### Elemental crystals: density of states near the Fermi level, mean nearest-neighbour distance, Fermi velocity and density

The following table collects the calculated density of states near the Fermi level, mean nearest-neighbour distance, Fermi velocity and density of 14 elemental crystals. The calculations were carried out in the unnamed plane-wave code at the PBE level.

```
crystal	structure	DOS within 0.2 eV of the Fermi level (states/eV per atom)	mean nearest-neighbour distance (Å)	mean Fermi velocity (×10⁵ m/s)	density (g/cm³)
Ni	bcc	1.7	2.426	2.661	8.87
Co	bcc	1.5	2.432	3.286	8.84
S	Cmmm	0.5	2.568	14.616	3.10
Ru	bcc	2.0	2.644	3.617	11.80
Ir	P6_3/mmc	1.0	2.738	5.533	21.98
Ti	bcc	2.3	2.820	2.957	4.61
Al	P6_3/mmc	0.4	2.840	12.591	2.71
Au	bcc	0.3	2.859	13.771	18.18
Ag	bcc	0.3	2.861	13.672	9.94
Ti	hcp	1.1	2.879	2.715	4.57
Zr	P6/mmm	1.0	2.990	3.197	6.56
In	I4/mmm	0.5	3.345	14.351	6.95
Sn	fcc	0.6	3.409	14.480	7.04
Bi	bcc	0.7	3.447	13.179	11.00
```

- The Fermi velocity and the density of states near the Fermi level tend to move in opposite directions across the table.
- An exception is S compared with Au. Although S has the higher Fermi velocity, 14.616 ×10⁵ m/s against 13.771 ×10⁵ m/s, its density of states near the Fermi level of 0.5 states/eV per atom is higher than the 0.3 states/eV per atom of Au.
- A further exception is Ru, whose Fermi velocity of 3.617 ×10⁵ m/s is higher than the 2.715 ×10⁵ m/s of Ti (hcp), while its density of states near the Fermi level of 2.0 states/eV per atom is higher than that of Ti (hcp) (1.1 states/eV per atom).

It is common for PBE to overestimate volumes slightly, which leads to densities that are slightly too low.